### Computed minimum direct gaps of crystals that contain oxygen

For 11 crystals that contain oxygen, minimum direct gaps were computed with mBJ, using VASP, and are collected below. No relaxation was part of these runs. The structures had already been relaxed with PBE. The column for mean atomic mass is fixed by each formula and was not calculated.

| crystal | minimum direct gap (eV) | mean atomic mass (u) |
|---|---|---|
| Ta2PbAs2O9 (I4/mmm) | 2.92 | 62 |
| ScNbPb2O6 (Amm2) | 3.38 | 65 |
| HfSnO4 (Cmmm) | 3.92 | 60 |
| Sr2MgWO6 (I4/m) | 4.07 | 48 |
| Li2ZrWO6 (R3) | 4.26 | 38 |
| LuTa2AlO8 (P2) | 5.09 | 58 |
| MgO (wurtzite) | 5.59 | 20 |
| ScGaO3 (R32) | 5.65 | 33 |
| NaScO2 (R-3m) | 5.95 | 25 |
| MgZnSi2O6 (R3) | 6.32 | 24 |
| SiGeO4 (P2) | 6.64 | 27 |

The largest minimum direct gap in the table belongs to SiGeO4 (6.64 eV), the smallest minimum direct gap to Ta2PbAs2O9 (2.92 eV). As a rule, though with exceptions, the mean atomic mass is lower in crystals whose minimum direct gap is larger. Compared with MgO, SiGeO4 has a larger minimum direct gap, 6.64 eV against 5.59 eV, and nevertheless a higher mean atomic mass, 27 u against 20 u.